I run PBEsol calculations in Quantum ESPRESSO 7.5 for 11 crystals that contain zirconium, and the table shows the resulting density of states near the Fermi level, formation energy and Fermi velocity. No calculation goes into the mean atomic mass. The formula fixes it.

| crystal | DOS within 0.2 eV of the Fermi level (states/eV per atom) | mean atomic mass (u) | formation energy (eV/atom) | mean Fermi velocity (×10⁵ m/s) |
|---|---|---|---|---|
| ZrTe (zinc blende) | 1.570 | 109.4 | -0.04 | 2.52 |
| Zr2CN (R-3m) | 0.251 | 52.1 | -1.50 | 8.17 |
| ZrAl (Cmcm) | 0.769 | 59.1 | -0.48 | 3.75 |
| Zr3Hf (P-6m2) | 0.977 | 113.0 | 0.00 | 3.07 |
| Zr2PC (R-3m) | 0.342 | 56.4 | -1.17 | 6.24 |
| Zr3Al (Cu3Au type) | 0.719 | 75.2 | -0.32 | 3.42 |
| ScZrCu2 (P4/mmm) | 1.092 | 65.8 | -0.19 | 2.74 |
| Zr2CO (R-3m) | 0.298 | 52.6 | -1.91 | 6.85 |
| Zr2SeC (R-3m) | 0.297 | 68.4 | -1.25 | 3.64 |
| Zr2Pd (I4/mmm) | 0.673 | 96.3 | -0.50 | 4.27 |
| Zr2SiC (R-3m) | 0.346 | 55.6 | -0.79 | 5.68 |

As a rule, though not a strict one, a crystal with a higher formation energy has a lower Fermi velocity. Compare Zr2Pd with Zr2SeC. The formation energy is -0.50 eV/atom for Zr2Pd and -1.25 eV/atom for Zr2SeC. The Fermi velocity is 4.27 ×10⁵ m/s and 3.64 ×10⁵ m/s. So Zr2Pd has the higher formation energy and yet the higher Fermi velocity. The Fermi velocity is highest for Zr2CN, at 8.17 ×10⁵ m/s, and lowest for ZrTe, at 2.52 ×10⁵ m/s.